Below are formation energy and lattice parameter a of 6 crystals of space group I4/mcm. They come from PET-MAD-S 1.6+D3(BJ) calculations run in UPET. The formula of each crystal fixes its mean atomic mass. The calculations play no part in it.

```
crystal,formation energy (eV/atom),a (Å),mean atomic mass (u)
CsHF2,-2.455,6.0518,43
InH4NF4,-1.671,5.5819,21
KHF2,-2.478,5.5898,20
GaH4NF4,-1.747,5.2223,16
ScH4NF4,-2.249,5.4678,14
AlH4NF4,-2.130,5.0407,12
```

CsHF2 has the largest lattice parameter a in the table, at 6.0518 Å. AlH4NF4 has the smallest, at 5.0407 Å. On the whole, the mean atomic mass follows the lattice parameter a upward. The tendency does not hold for KHF2 and InH4NF4. KHF2 has a larger lattice parameter a (5.5898 Å vs. 5.5819 Å). Its mean atomic mass is nonetheless lower (20 u vs. 21 u). The lattice parameter a increases steadily along AlH4NF4 5.0407 Å, GaH4NF4 5.2223 Å, InH4NF4 5.5819 Å. Only one element changes, going down its group.